# Results for crystals of space group P-4m2 that contain oxygen: band gaps

Listed below are 9 crystals of space group P-4m2 that contain oxygen together with their band gaps. These quantities were computed with AM05, and the calculations were run in VASP. The calculations rest on crystal structures obtained beforehand by relaxation with PBE. Unlike the other quantities, the mean atomic mass is determined by the formula alone and was not calculated.

```
crystal  mean atomic mass (u)  band gap (eV)
ZnCdO2                     52           0.00
HfGeO4                     53           0.91
ZrGeO4                     38           0.98
TiGeO4                     31           1.86
MgZnO2                     30           1.91
Hf3TiO8                    59           2.28
YTaO4                      56           2.30
ScTaO4                     48           2.49
TaAlO4                     45           2.92
```

The values of the band gap span the interval between 0.00 eV, found for ZnCdO2, and 2.92 eV, found for TaAlO4. No evident connection between the band gap and the mean atomic mass can be discerned in these data.

With AM05, computed band gaps tend to fall below those obtained by measurement.